The table below lists the degree of spin polarisation near the Fermi level, net spin moment per atom and density of states near the Fermi level of 8 crystals of space group P-6m2. All values were calculated with LDA in SIESTA 5.4.2. The geometry of each crystal was fixed in advance by a relaxation with PBE.

| crystal | degree of spin polarisation (%) | net moment per atom (μB) | DOS within 0.2 eV of the Fermi level (states/eV per atom) |
|---|---|---|---|
| Co5Pd | 62.87 | 1.4 | 0.95 |
| Mn2In2N3Cl3 | 70.18 | 0.7 | 0.18 |
| MgCo4Ge | 59.00 | 0.6 | 1.69 |
| Co2PdPtGe2 | 45.28 | 0.3 | 1.04 |
| Co2PdIrGe2 | 47.13 | 0.3 | 1.14 |
| Al5Co3Ir2 | 7.83 | 0.3 | 1.06 |
| AlCo4Si | 35.12 | 0.2 | 1.56 |
| Co4WMo3 | 9.92 | 0.2 | 1.14 |

When we compare net spin moment per atom and degree of spin polarisation near the Fermi level, we find that the two tend to rise together: a larger net spin moment per atom mostly goes with a higher degree of spin polarisation near the Fermi level. The trend does not hold for Al5Co3Ir2 and AlCo4Si. Although the net spin moment per atom of Al5Co3Ir2 is larger (0.3 μB compared with 0.2 μB), its degree of spin polarisation near the Fermi level of 7.83 % is lower than the 35.12 % of AlCo4Si.

Calculations of this kind do not tell us whether all of these crystals can actually be made. Some of them exist only on paper.